# Maximum zone-centre phonon frequency without LO shift and mean nearest-neighbour distance of crystals that contain silicon

In this section I turn to 12 crystals that contain silicon. Their maximum zone-centre phonon frequency without LO shift and mean nearest-neighbour distance, as listed below, come from calculations with PET-OMat-S that I carried out in UPET. I have included the mean atomic mass for reference. It is taken from the formula, not computed.

| crystal | mean atomic mass (u) | max. phonon at Γ, no LO shift (cm⁻¹) | mean nearest-neighbour distance (Å) |
|---|---|---|---|
| Si2GeO6 (C2) | 25.0 | 1094 | 1.64 |
| TiVSi4 (F222) | 35.2 | 455 | 2.50 |
| Zr2SiN4 (Imma) | 38.1 | 821 | 2.01 |
| NiRuSi4 (C2/m) | 45.4 | 399 | 2.35 |
| SiGeSn2N4 (Pmc2_1) | 49.3 | 888 | 1.92 |
| Co3PtSi8 (C2/m) | 49.7 | 389 | 2.33 |
| Ti2TaVSi4 (Pmmm) | 55.0 | 401 | 2.55 |
| HfTi3Si4Ge4 (C2) | 60.4 | 363 | 2.59 |
| CoPdSi (half-Heusler) | 64.5 | 360 | 2.38 |
| SiGe9 (Imm2) | 68.2 | 371 | 2.47 |
| ZnAg2SiTe4 (I-4) | 102.5 | 321 | 2.64 |
| Si3Pb5 (R3m) | 140.0 | 270 | 2.72 |

- The maximum zone-centre phonon frequency without LO shift ranges from 270 cm⁻¹ for Si3Pb5 to 1094 cm⁻¹ for Si2GeO6.
- By and large, maximum zone-centre phonon frequency without LO shift and mean atomic mass run against each other in this table.
- I note an exception in SiGeSn2N4 and TiVSi4. Although SiGeSn2N4 has a higher maximum zone-centre phonon frequency without LO shift (888 cm⁻¹) than TiVSi4 (455 cm⁻¹), its mean atomic mass of 49.3 u is higher than the 35.2 u found for TiVSi4.
- If I take only the 4 crystals that contain germanium, the mean maximum zone-centre phonon frequency without LO shift comes to 679 cm⁻¹. The remaining crystals give a mean of 427 cm⁻¹.